Selected point defects in crystals that contain nitrogen and their calculated change in volume per atom and distance to the site's neighbours

For 21 point defects in crystals that contain nitrogen, the change in volume per atom and distance to the site's neighbours given here were obtained from calculations with PET-OMat-S, performed in UPET 0.3.1.

```
crystal    crystal structure                      defect  change in volume (%)  mean distance to neighbours (Å)
GaAlN2                  P3m1                    16.7% Ti                  1.40                            1.981
GaIn7N8                 P3m1                    4.76% Pb                  0.83                            2.240
Si3N4                  I-43d                     6.25% C                  1.16                            1.822
Sc3Te3N                P-62m  Si-doped, cell of 28 atoms                  2.33                            2.692
Sc2InN3                 P3m1                     16.7% O                  0.11                            2.154
Hf3Si3N8                  R3   O-doped, cell of 28 atoms                  0.75                            1.909
AlN              zinc blende                    12.5% Ge                  0.93                            1.932
Ba2H3NO6               P-62m  La-doped, cell of 24 atoms                 −6.64                            2.748
Sc5GaN6                 C2/m  Cd-doped, cell of 24 atoms                  1.86                            2.369
InN                 wurtzite                     12.5% C                  1.10                            2.196
Ag3SeNO3                 R3c  Sn-doped, cell of 32 atoms                 −2.24                            2.012
V3Sb3N8                   R3  Ge-doped, cell of 28 atoms                  8.32                            2.386
WMo3N4                 P-3m1   B-doped, cell of 32 atoms                  0.68                            2.205
GaN                rock salt                    12.5% Co                 −1.87                            2.088
YScInN3                P-3m1   C-doped, cell of 36 atoms                  0.65                            2.318
YSc4N5                  C2/m   C-doped, cell of 30 atoms                  0.70                            2.298
Mg2SiGeN4                 Pc  Al-doped, cell of 32 atoms                  1.70                            1.881
YAlInN3                 P3m1  Zn-doped, cell of 54 atoms                  0.68                            2.309
HfTi7N4                 Amm2   S-doped, cell of 24 atoms                  4.05                            2.281
Sc4Al3N7                R-3m                    16.7% Zn                  1.58                            2.231
ZnSiN2                   R3m  Al-doped, cell of 28 atoms                  0.31                            1.802
```

- The values of the distance to the site's neighbours span the interval between 1.802 Å, found for Al-doped ZnSiN2, and 2.748 Å, found for La-doped Ba2H3NO6.
- The distance to the site's neighbours does not follow the change in volume per atom in any recognizable way across the crystals listed.
- On average, the distance to the site's neighbours is 1.853 Å for the 4 crystals that contain silicon and 2.261 Å for the others.